# Table of Young's modulus, Poisson's ratio and density of states near the Fermi level for crystals of two elements

The table lists the Young's modulus, Poisson's ratio and density of states near the Fermi level of 8 crystals of two elements, as calculated with PBEsol in VASP.

```
crystal   structure  Young's modulus (GPa)  Poisson's ratio  DOS within 0.2 eV of the Fermi level (states/eV per atom)
Ti3W5           R32                 137.36           0.4017                                                      1.098
CuIr      CsCl type                 169.01           0.3956                                                      1.765
LuAl3    Cu3Au type                 164.76           0.1808                                                      0.337
Ta2C      CdI2 type                 376.78           0.2707                                                      0.232
CuAg           P3m1                 109.90           0.3641                                                      0.287
CePt      CsCl type                  37.61           0.4431                                                      3.057
Si3Sb4        P-43m                  61.31           0.2903                                                      0.177
TaPd         P4/mmm                 229.76           0.3340                                                      0.741
```

In general, the Poisson's ratio is higher where the density of states near the Fermi level is higher. An exception is seen for LuAl3 and Si3Sb4: LuAl3 has the higher density of states near the Fermi level of the two (0.337 states/eV per atom against 0.177 states/eV per atom), yet its Poisson's ratio is lower (0.1808 against 0.2903). The highest density of states near the Fermi level in the table is found for CePt (3.057 states/eV per atom), the lowest for Si3Sb4 (0.177 states/eV per atom).